**Computed change in volume per atom and distance to the site's neighbours of point defects in crystals that contain hafnium**

Calculations with MACE-MPA-0, performed in MACE 0.3.16, yield the change in volume per atom and distance to the site's neighbours of the 10 point defects in crystals that contain hafnium listed below.

```
crystal    crystal structure                                                               defect  change in volume (%)  mean distance to neighbours (Å)
MgHfSi2O7                 C2                                           Au-doped, cell of 44 atoms                 1.797                           2.4985
HfCoNiSi2               C2/m                                           Au-doped, cell of 30 atoms                 2.105                           2.4252
Hf2CrCN2                P3m1                                                             12.5% Pb                 2.767                           2.3968
Zr4HfN5                 Immm                                            O-doped, cell of 30 atoms                 0.266                           2.3798
HfTi3N4                 R-3m                                           Zr-doped, cell of 32 atoms                 0.223                           2.2519
Hf2Ti2CN3             P4/mmm                                            B-doped, cell of 32 atoms                 0.620                           2.2415
Ba2ZrHfO6             P4/mmm                                           In-doped, cell of 40 atoms                 0.839                           2.1855
HfO2                P4_2/nmc                       6.25% N, −2% biaxial strain in the (001) plane                 0.065                           2.0372
HfGeO4                  Cmmm  Ga-doped, −0.8% biaxial strain in the (010) plane, cell of 24 atoms                 0.718                           2.0017
HfSi2SnO8              I-4m2                                                             12.5% In                 2.868                           1.9905
```

Of all crystals listed, HfSi2SnO8 with 12.5% In has the largest change in volume per atom (2.868 %) and HfO2 with 6.25% N the smallest (0.065 %). For the crystals in the table, the change in volume per atom does not follow the distance to the site's neighbours in any evident way. The mean change in volume per atom is 2.257 % over the 3 crystals that contain silicon and 0.785 % over the remaining ones. A similar distance to the site's neighbours does not imply a similar change in volume per atom. For Ga-doped HfGeO4 and HfSi2SnO8 with 12.5% In the distance to the site's neighbours is 2.0017 Å and 1.9905 Å, while the change in volume per atom is 0.718 % and 2.868 %.